**Densities across crystals that contain nickel**

For this table we took 16 crystals that contain nickel and ran SevenNet-l3i5 calculations in SevenNet 0.13.0 to get their densities. We did not compute the mean atomic mass. We just read it off the chemical formula.

```
crystal	density (g/cm³)	mean atomic mass (u)
FeNiW6 (Pm-3)	16.69	152.20
Ni2Pt (P-3m1)	13.30	104.16
MnNi6Pt (Fm-3m)	10.76	75.27
NiPd2PtGe4 (Pm)	9.85	94.64
Mn2Ni4HgSi (R-3m)	9.35	71.67
CoNi (R-3m)	9.10	58.81
Co3Ni5 (P2/m)	9.08	58.78
Fe2Co3Ni (Pmm2)	8.79	57.86
MnInNi2 (Heusler)	8.64	71.79
AlNi6Ge (P4/mmm)	8.30	56.47
CoNiGe2 (Pmn2_1)	8.12	65.72
Ni3Si (Cu3Au type)	7.93	51.04
MnNiSb (I-4m2)	7.64	78.46
NiWO4 (P2/c)	7.55	51.09
NiO (rock salt)	6.59	37.35
TiNiO3 (R3c)	4.94	30.91
```

On the whole, density and mean atomic mass moved together here. Where the density was higher, the mean atomic mass was mostly higher. An exception we marked was Co3Ni5. Its density of 9.08 g/cm³ was higher than the 7.64 g/cm³ of MnNiSb, but its mean atomic mass of 58.78 u came out lower than the 78.46 u of MnNiSb. We found that MnNiSb was less dense than Co3Ni5 even though its atoms were heavier. The reason was that they took up more room: 17.1 Å³ per atom against 10.7 Å³. The 3 crystals that contain oxygen had a mean density of 6.36 g/cm³, compared with 9.81 g/cm³ for the others.